**Computed maximum atomic spin moments of selected crystals of space group Fm-3m**

The table below lists the maximum atomic spin moments of 10 crystals of space group Fm-3m, calculated with PBE in Quantum ESPRESSO 7.5. The mean atomic mass is taken from the formula of each crystal, not from the calculations.

| crystal | max. spin moment of an atom (μB) | mean atomic mass (u) |
|---|---|---|
| Mg7Ti | 1.221 | 27.3 |
| Ba2NiMoO6 | 1.593 | 52.5 |
| MnPd6O8 | 2.525 | 54.8 |
| Fe3Co | 2.682 | 56.6 |
| Mn3Ga | 1.279 | 58.6 |
| Cs2VTlF6 | 1.530 | 63.5 |
| Ba2SrIrO6 | 1.164 | 65.0 |
| KTl2MoF6 | 1.679 | 65.8 |
| Ti3Ta | 0.550 | 81.1 |
| FeMo3 | 2.213 | 85.9 |

No clear connection between the mean atomic mass and the maximum atomic spin moment can be seen among these crystals. Among these crystals, Fe3Co has the largest maximum atomic spin moment, at 2.682 μB, and Ti3Ta the smallest, at 0.550 μB. Whether each of these crystals can actually be made is not decided by such calculations, and some exist only on paper.